The following 12 gallium-doped crystals were calculated with PBE. The program was VASP. The table shows their substitution energy and density of states near the Fermi level.

| crystal | crystal structure | defect | substitution energy (eV) | DOS within 0.4 eV of the Fermi level (states/eV per atom) |
|---|---|---|---|---|
| Pt2SiGe | Pmc2_1 | Ga-doped, cell of 32 atoms | -0.375 | 0.26 |
| In3Ni2 | P-3m1 | Ga-doped, cell of 30 atoms | -0.339 | 0.36 |
| Ca2Mg3Si | R-3m | Ga-doped, cell of 24 atoms | -0.336 | 0.63 |
| Ge5Sn | P3m1 | Ga-doped, cell of 24 atoms | -0.245 | 0.12 |
| Ge7Sn | Pmm2 | Ga-doped, cell of 32 atoms | -0.117 | 0.11 |
| CuAg11Sn4 | Fmm2 | Ga-doped, cell of 32 atoms | 0.029 | 0.28 |
| Zn2CdSb2P4 | P-42m | Ga-doped, cell of 36 atoms | 0.041 | 0.24 |
| V6FeNi | Pm-3 | Ga-doped, cell of 32 atoms | 0.167 | 1.14 |
| WSiC2 | P6_3mc | Ga-doped, cell of 32 atoms | 1.069 | 0.38 |
| Mg3Au | P6_3/mmc | Ga-doped, cell of 32 atoms | 1.096 | 0.28 |
| NbC | zinc blende | Ga-doped, cell of 32 atoms | 2.041 | 0.49 |
| Sc3TiN4 | Pm-3m | Ga-doped, cell of 32 atoms | 4.169 | 0.18 |

At the top of the range lies Ga-doped Sc3TiN4, with a substitution energy of 4.169 eV. At the bottom lies Ga-doped Pt2SiGe, with -0.375 eV. No clear connection between the substitution energy and the density of states near the Fermi level can be seen here.

We treat neutral defects only. The energies assume that atoms are exchanged with the pure elements.